## Computed mean nearest-neighbour distance and minimum direct gap of crystals of space group Cmcm

The mean nearest-neighbour distance and minimum direct gap given here for 19 crystals of space group Cmcm came from r2SCAN calculations run in VASP. The mean atomic mass in the table was not a result of the calculations but followed from the formula.

| crystal | mean nearest-neighbour distance (Å) | minimum direct gap (eV) | mean atomic mass (u) |
|---|---|---|---|
| C | 1.5254 | 3.745 | 12.01 |
| RbHO | 1.5568 | 3.872 | 34.16 |
| BiPO4 | 1.6806 | 4.635 | 50.66 |
| BaSO4 | 1.6821 | 6.462 | 38.90 |
| MgHf2O5 | 2.0083 | 5.512 | 57.66 |
| NaSbO3 | 2.0533 | 1.607 | 38.55 |
| CaSn2O5 | 2.0613 | 2.261 | 44.69 |
| NaTaO3 | 2.0740 | 2.925 | 50.39 |
| Hf3N2O3 | 2.0787 | 3.939 | 76.44 |
| PbZrO3 | 2.1918 | 2.542 | 69.28 |
| CsAuO | 2.3456 | 1.947 | 115.29 |
| CuAgSe | 2.4397 | 0.188 | 83.46 |
| Cu2AgBr3 | 2.5537 | 1.142 | 79.11 |
| Ag2Se | 2.5561 | 0.907 | 98.24 |
| SnS | 2.5709 | 1.056 | 75.38 |
| InCl | 2.8193 | 1.529 | 75.13 |
| Li2AgBi | 2.8375 | 0.466 | 82.68 |
| CsNaCl2 | 2.9124 | 5.490 | 56.70 |
| K2CuSb | 3.0170 | 1.496 | 65.88 |

In most pairs of crystals, the one with the higher mean atomic mass also had the larger mean nearest-neighbour distance. An example that did not follow was CsAuO against K2CuSb. The mean atomic mass was 115.29 u for CsAuO and 65.88 u for K2CuSb, yet the mean nearest-neighbour distance of CsAuO (2.3456 Å) was smaller than that of K2CuSb (3.0170 Å). Of all entries, K2CuSb had the largest mean nearest-neighbour distance, at 3.0170 Å, and C the smallest, at 1.5254 Å.